The following values of density and volume per atom were calculated for 8 crystals of space group P-3m1 with LDA, using GPAW. Unlike the other columns, the mean atomic mass follows directly from the formula.

| crystal | density (g/cm³) | volume per atom (Å³) | mean atomic mass (u) |
|---|---|---|---|
| Li2MnO2 | 3.76 | 8.91 | 20.2 |
| Al3Ni2Ru | 6.92 | 11.97 | 49.9 |
| SrZn2N2 | 6.44 | 12.70 | 49.3 |
| ZrSnO4 | 5.73 | 13.22 | 45.7 |
| LiTiS2 | 3.33 | 14.83 | 29.7 |
| Sc3RhRu2 | 7.88 | 15.45 | 73.3 |
| Zn2Ga2S5 | 4.77 | 16.66 | 47.8 |
| Ga4TeSe3 | 5.38 | 24.84 | 80.4 |

Of the crystals listed, Sc3RhRu2 has the highest density (7.88 g/cm³) and LiTiS2 the lowest density (3.33 g/cm³). As a rule, though with exceptions, the crystals with a higher density also have a higher mean atomic mass. The tendency does not hold for Al3Ni2Ru and Ga4TeSe3. The density of Al3Ni2Ru is higher, 6.92 g/cm³ against 5.38 g/cm³, but its mean atomic mass, 49.9 u, is lower than that of Ga4TeSe3, 80.4 u. Although the atoms of Ga4TeSe3 are heavier on average than those of Al3Ni2Ru, Ga4TeSe3 has the lower density. Its atoms take up more room, 24.84 Å³ against 11.97 Å³, and this accounts for the difference.